Data set: crystals of space group P1 and their volume per atom, band gap and density

The volume per atom, band gap and density of 7 crystals of space group P1 are given below. These values come from calculations with PBE in the unnamed plane-wave code.

| crystal | volume per atom (Å³) | band gap (eV) | density (g/cm³) |
|---|---|---|---|
| Zr2HfTiO8 | 11.64 | 3.14 | 6.38 |
| AlGaIn2SeS5 | 21.03 | 0.46 | 4.47 |
| Sn4S3O5 | 16.45 | 0.23 | 5.47 |
| AlGa4Sb3AsP | 26.62 | 0.20 | 4.85 |
| Sc2Nb2AgAu | 19.54 | 0.00 | 8.22 |
| HfW3O8 | 10.76 | 0.00 | 11.03 |
| In7Sb3As3P | 31.89 | 0.00 | 5.30 |

Compare any two crystals in the table. In most cases, the one with the higher density has the smaller volume per atom. An example against the trend is In7Sb3As3P compared with AlGaIn2SeS5. With 5.30 g/cm³ against 4.47 g/cm³, In7Sb3As3P has the higher density. Its volume per atom, however, is larger: 31.89 Å³ against 21.03 Å³.

Compare In7Sb3As3P with AlGaIn2SeS5. The atoms of In7Sb3As3P take up more room, yet In7Sb3As3P is the denser crystal. Its mean atomic mass is 101.77 u, while that of AlGaIn2SeS5 is 56.56 u. Since density is mass over volume per atom, the heavier atoms explain the result. Some crystals here contain oxygen, namely 3 of them. Their volume per atom averages 12.95 Å³. The rest average 24.77 Å³. For In7Sb3As3P the volume per atom is 31.89 Å³, the largest value in the table. For HfW3O8 it is 10.76 Å³, the smallest value. Keep in mind that PBE tends to give band gaps below the measured values. These results do not show which crystals can actually be made. Some of the crystals are known only from calculations.